Table of maximum gap near the Fermi level and maximum atomic spin moment for phosphorus-doped crystals

For 14 phosphorus-doped crystals, the maximum gap near the Fermi level and maximum atomic spin moment were calculated with HSE06@PBE, using GPAW. The table collects the results. Before these calculations, all structures were relaxed with a different method, PBE.

\begin{tabular}{lrrrr}
\hline
crystal & crystal structure & defect & max. gap near the Fermi level (eV) & max. spin moment of an atom (μB) \\
\hline
Li2S & Immm & P-doped, +3.6\% biaxial strain in the (110) plane, cell of 48 atoms & 2.2 & 0.25 \\
HfO2 & Pca2\_1 & P-doped, cell of 24 atoms & 2.0 & 0.27 \\
Ba2ZrHfO6 & P4/mmm & P-doped, cell of 30 atoms & 2.0 & 0.25 \\
CaS & R-3m & P-doped, +1.2\% biaxial strain in the (111) plane, cell of 32 atoms & 1.9 & 0.24 \\
TaNbO5 & Pm & P-doped, cell of 28 atoms & 1.9 & 0.29 \\
SnSiO4 & Cmmm & P-doped, cell of 24 atoms & 1.8 & 0.29 \\
Al2S3 & P6\_1 & P-doped, cell of 30 atoms & 1.7 & 0.25 \\
InHO2 & Pmn2\_1 & P-doped, cell of 32 atoms & 1.6 & 0.29 \\
Mg2Se3C2O3 & C2 & P-doped, cell of 30 atoms & 1.6 & 0.22 \\
LaYTa2O8 & P2 & P-doped, cell of 24 atoms & 1.4 & 0.26 \\
HfSn3O8 & Pmmm & P-doped, cell of 24 atoms & 1.3 & 0.27 \\
GaInO3 & P6\_3/mmc & P-doped, cell of 30 atoms & 1.1 & 0.27 \\
SrAg4PbO4 & C2 & P-doped, cell of 30 atoms & 1.0 & 0.17 \\
HfSnS4 & Imma & P-doped, cell of 24 atoms & 0.9 & 0.26 \\
\hline
\end{tabular}

No clear connection between the maximum gap near the Fermi level and the maximum atomic spin moment appears among these crystals. P-doped Li2S has the largest maximum gap near the Fermi level in the table, 2.2 eV, and P-doped HfSnS4 has the smallest, at 0.9 eV.